### Calculated formation energy, net spin moment per atom and band gap on the k-point mesh: crystals of space group P6_3/mmc

The table below collects the formation energy, net spin moment per atom and band gap on the k-point mesh for 15 crystals of space group P6_3/mmc, computed with PBE+U in VASP. Zero stands for any gap under 0.1 eV. One column doesn't come from the calculations at all. The mean atomic mass follows directly from each formula.

| crystal | mean atomic mass (u) | formation energy (eV/atom) | net moment per atom (μB) | gap on the k-point mesh (eV) |
|---|---|---|---|---|
| EuNi9As5 | 70 | -0.432 | 0.48 | 0.0 |
| Zn4CrInO7 | 42 | -1.866 | 0.23 | 0.0 |
| KNa3EuSn6 | 88 | -0.295 | 0.63 | 0.0 |
| Mn2Zn2Ga2O7 | 38 | -1.961 | 0.77 | 0.0 |
| GdNiP | 82 | -1.188 | 2.42 | 0.0 |
| Eu4Mg3Ga2Sn3 | 98 | -0.340 | 2.45 | 0.0 |
| SrEu2Ti3O9 | 45 | -3.501 | 0.93 | 0.5 |
| Zn4GaFeO7 | 38 | -1.834 | 0.39 | 1.3 |
| CsK2Co2F9 | 36 | -2.608 | 0.57 | 1.7 |
| Rb3Co2F9 | 39 | -2.632 | 0.57 | 1.8 |
| LiCr2AgO4 | 35 | -1.964 | 0.75 | 2.1 |
| K3Mn2FeF9 | 30 | -2.933 | 0.00 | 3.1 |
| RbK2Mn3F9 | 33 | -3.011 | 0.00 | 3.9 |
| Rb2KMn3F9 | 36 | -3.013 | 0.00 | 3.9 |
| Cs2KNi3F9 | 43 | -2.621 | 0.00 | 5.4 |

If we take just the 6 crystals that contain fluorine, their net spin moment per atom averages 0.19 μB, against 1.01 μB for the other crystals. Broadly, crystals with a larger band gap on the k-point mesh have a smaller net spin moment per atom, though not every pair follows this. Not every pair fits. With 2.1 eV, LiCr2AgO4 has a larger band gap on the k-point mesh than Zn4CrInO7 (0.0 eV), and still its net spin moment per atom of 0.75 μB is larger than that of Zn4CrInO7, 0.23 μB.